**Minimum direct gap and electron affinity across films that contain copper**

The table below collects the minimum direct gap and electron affinity for 7 films that contain copper, computed with SCAN in VASP. One thing to keep in mind is that the structures were relaxed beforehand with a different method, PBEsol.

```
crystal           crystal structure                    film  minimum direct gap (eV)  electron affinity (eV)
Ga2Cu2Te3S(110)                   –   8 Å, S at the surface                      1.2                     4.0
Ga2CuAgO4(11-20)              P-6m2                   6.0 Å                      0.7                     4.2
AlIn2Cu3O6(100)                C2/m                   7.0 Å                      0.4                     5.5
Ga2Cu2Te3Se(110)                  –  8 Å, Se at the surface                      1.2                     4.0
Cu2GeSe3(010)                    Cc                  11.8 Å                      0.4                     4.8
Cu2SnS3(010)                     Cc                  11.4 Å                      0.2                     4.8
GaCuTe2(110)                      –  8 Å, Te at the surface                      1.2                     3.9
```

Of all the crystals here, AlIn2Cu3O6(100) gives the largest electron affinity, 5.5 eV, and GaCuTe2(110) the smallest electron affinity, 3.9 eV. Broadly, crystals with a larger electron affinity have a smaller minimum direct gap, though not every pair follows this. Take AlIn2Cu3O6(100) and Cu2SnS3(010), though. The electron affinity of AlIn2Cu3O6(100) is larger, 5.5 eV to 4.8 eV, but its minimum direct gap, at 0.4 eV, is larger than the 0.2 eV of Cu2SnS3(010).